Each of the 7 films with (110) faces in the table was calculated with LDA using CP2K 2026.2, and the columns give their surface energy, mean nearest-neighbour distance and work function.

```
crystal,crystal structure,film,surface energy (J/m²),mean nearest-neighbour distance (Å),work function (eV)
MoB(110),I4_1/amd,5.5 Å,3.412,2.023,5.2
CoSi2(110),fluorite,3.8 Å,1.994,2.252,5.0
NiSi(110),Pmmn,11.0 Å,1.242,2.281,4.9
ZnCo2Ge(110),Heusler,4.0 Å,1.838,2.412,4.9
MgIn(110),P4/mmm,13.9 Å,0.691,3.132,4.1
MgSc(110),CsCl type,7.6 Å,1.206,3.006,4.0
YMg(110),CsCl type,16.1 Å,1.096,3.205,3.9
```

The work function ranges from 3.9 eV for YMg(110) to 5.2 eV for MoB(110). Crystals with a larger mean nearest-neighbour distance tend to have a smaller work function, although the trend is not without exceptions. The trend does not hold for MgIn(110) and MgSc(110). With 3.132 Å, MgIn(110) has the larger mean nearest-neighbour distance (against 3.006 Å for MgSc(110)), but its work function is larger: 4.1 eV against 4.0 eV.